Crystals of space group C2/m: band gap, formation energy and effective electron mass

The following table covers 11 crystals of space group C2/m. The band gap, formation energy and effective electron mass given there were calculated in GPAW 26.7.0 with r2SCAN+D3(BJ). The column for mean atomic mass requires no calculation, since it follows from the formula.

| crystal | band gap (eV) | formation energy (eV/atom) | electron mass (mₑ) | mean atomic mass (u) |
|---|---|---|---|---|
| GeSnSe2S2 | 0.46 | −0.36 | 0.450 | 69 |
| Zn3Bi2S2Cl8 | 3.03 | −1.10 | 0.775 | 64 |
| TiSn2S6 | 0.60 | −0.88 | 1.133 | 53 |
| ZrSn2S6 | 0.97 | −0.99 | 0.777 | 58 |
| BiSbTe3 | 0.43 | −0.19 | 0.117 | 143 |
| Bi6Te7Se2 | 0.74 | −0.29 | 0.138 | 154 |
| PtSnS4 | 1.01 | −0.57 | 0.440 | 74 |
| HfSn2S6 | 1.04 | −1.00 | 0.770 | 68 |
| WMoTeSe3 | 0.82 | −0.57 | 0.569 | 107 |
| AlSe | 1.56 | −0.76 | 0.443 | 53 |
| Sn3Se4S2 | 1.11 | −0.49 | 0.360 | 82 |

The largest effective electron mass belongs to TiSn2S6 (1.133 mₑ), and the smallest effective electron mass to BiSbTe3 (0.117 mₑ). Crystals with a larger effective electron mass tend, on the whole, to have a lower formation energy.

For GeSnSe2S2 and PtSnS4 the tendency is reversed. The effective electron mass is 0.450 mₑ for GeSnSe2S2 and 0.440 mₑ for PtSnS4, while the formation energy is −0.36 eV/atom and −0.57 eV/atom, so that the formation energy of GeSnSe2S2 is higher despite its larger effective electron mass. Another exception is TiSn2S6, whose effective electron mass of 1.133 mₑ is larger than that of Zn3Bi2S2Cl8 (0.775 mₑ), while its formation energy (−0.88 eV/atom) is nonetheless higher than the value for Zn3Bi2S2Cl8 (−1.10 eV/atom). The effective electron mass is 0.450 mₑ for GeSnSe2S2 and 0.443 mₑ for AlSe, practically the same. The formation energy, by contrast, is −0.36 eV/atom and −0.76 eV/atom respectively. Of the crystals in the table, 3 contain tellurium. Their mean effective electron mass is 0.275 mₑ, while that of the others is 0.643 mₑ.

Please bear in mind that some of these crystals exist only on paper, and calculations of this kind cannot show whether all of them can be made.